# Band gap, mean nearest-neighbour distance and density of states near the Fermi level across crystals that contain oxygen

Here are 8 crystals that contain oxygen with their band gap, mean nearest-neighbour distance and density of states near the Fermi level. These values come from PBE calculations run in SIESTA 5.4.2.

<table>
<tr><th>crystal</th><th>band gap (eV)</th><th>mean nearest-neighbour distance (Å)</th><th>DOS within 0.2 eV of the Fermi level (states/eV per atom)</th></tr>
<tr><td>Mn6O (P-31m)</td><td>0.000</td><td>1.9529</td><td>1.2</td></tr>
<tr><td>LaCoO3 (Imma)</td><td>0.000</td><td>2.0478</td><td>0.8</td></tr>
<tr><td>WSO (Cmmm)</td><td>0.000</td><td>2.1408</td><td>0.4</td></tr>
<tr><td>BaMnO3 (cubic perovskite)</td><td>0.000</td><td>2.1426</td><td>0.4</td></tr>
<tr><td>Ru2Pb2O5 (P4/mmm)</td><td>0.000</td><td>2.1446</td><td>0.8</td></tr>
<tr><td>BaCaNb2O6 (P4/mmm)</td><td>0.000</td><td>2.2013</td><td>0.3</td></tr>
<tr><td>Ca2TaBiO6 (P4/mmm)</td><td>0.000</td><td>2.2250</td><td>0.1</td></tr>
<tr><td>TaPb2BiO6 (P4/mmm)</td><td>0.000</td><td>2.2463</td><td>0.1</td></tr>
</table>

Looking down the columns, crystals with a higher density of states near the Fermi level usually show a smaller mean nearest-neighbour distance. Compare Ru2Pb2O5 with WSO. Although Ru2Pb2O5 has the higher density of states near the Fermi level, 0.8 states/eV per atom against 0.4 states/eV per atom, its mean nearest-neighbour distance of 2.1446 Å is larger than that of WSO, 2.1408 Å. The largest mean nearest-neighbour distance in the table belongs to TaPb2BiO6 (2.2463 Å). The smallest belongs to Mn6O (1.9529 Å).

Band gaps calculated with PBE are usually smaller than measured ones.